Crystals that contain cadmium, computed mean nearest-neighbour distance, bulk modulus, shear modulus and formation energy

This entry records calculated mean nearest-neighbour distance, bulk modulus, shear modulus and formation energy for 9 crystals that contain cadmium. All values were obtained with MACE-MPA-0+D3(BJ) as implemented in MACE 0.3.16.

```
crystal       structure  mean nearest-neighbour distance (Å)  bulk modulus (GPa)  shear modulus (GPa)  formation energy (eV/atom)
CaY4CdSe8         F-43m                                2.755                47.0                  7.9                     −1.7166
MnCdSe2             R3m                                2.560                44.1                 10.6                     −0.5050
Cd4HgTe5           Imm2                                2.833                38.6                 11.1                     −0.3037
Zn2Cd2TeSe2S       P3m1                                2.508                51.2                 16.6                     −0.5539
Zn3CdSe4          P-43m                                2.489                58.8                 21.1                     −0.6509
Zn3CdS4           P-43m                                2.364                72.6                 24.8                     −0.8096
MgZn2CdO4           R3m                                2.002               117.0                 31.6                     −1.7532
CdS           rock salt                                2.717                81.8                 34.4                     −0.6352
Mg3CdO4           P-43m                                2.012               106.8                 36.9                     −2.3843
```

Cd4HgTe5 shows the highest formation energy, −0.3037 eV/atom, whereas Mg3CdO4 shows the lowest, −2.3843 eV/atom. The bulk modulus and the formation energy tend to move in opposite directions: where the bulk modulus is higher, the formation energy is mostly lower. Comparing CdS with CaY4CdSe8 gives a counterexample. The bulk modulus is higher for CdS (81.8 GPa against 47.0 GPa), while the formation energy is higher (−0.6352 eV/atom against −1.7166 eV/atom).